Using UPET 0.3.1 at the PET-MAD-S 1.6 level, we calculated the Debye temperature and density of 9 crystals of space group R-3m. The values are listed below. The mean atomic mass needs no calculation, since it follows from the formula alone.

| crystal | elastic Debye temperature (K) | density (g/cm³) | mean atomic mass (u) |
|---|---|---|---|
| AlCd | 235.6 | 6.11 | 69.7 |
| RbClF2 | 236.4 | 3.47 | 39.7 |
| Ti2SiC | 687.6 | 4.32 | 34.0 |
| NaAgF2 | 202.3 | 5.26 | 42.2 |
| KYS2 | 355.6 | 3.08 | 48.0 |
| Sc4AlN5 | 920.8 | 4.32 | 27.7 |
| SnPb6Se7 | 183.5 | 7.75 | 136.8 |
| MgPd | 249.4 | 6.65 | 65.4 |
| WMo | 207.1 | 14.27 | 139.9 |

There is a general tendency for the Debye temperature to fall as the mean atomic mass rises: a higher mean atomic mass mostly goes with a lower Debye temperature. Compare AlCd with NaAgF2: AlCd has the higher mean atomic mass (69.7 u against 42.2 u) but the higher Debye temperature (235.6 K against 202.3 K). A further exception is KYS2 compared with RbClF2: KYS2 has the higher mean atomic mass (48.0 u against 39.7 u), yet its Debye temperature is higher (355.6 K against 236.4 K). Sc4AlN5 has the highest Debye temperature in the table, at 920.8 K, whereas the lowest Debye temperature belongs to SnPb6Se7, at 183.5 K.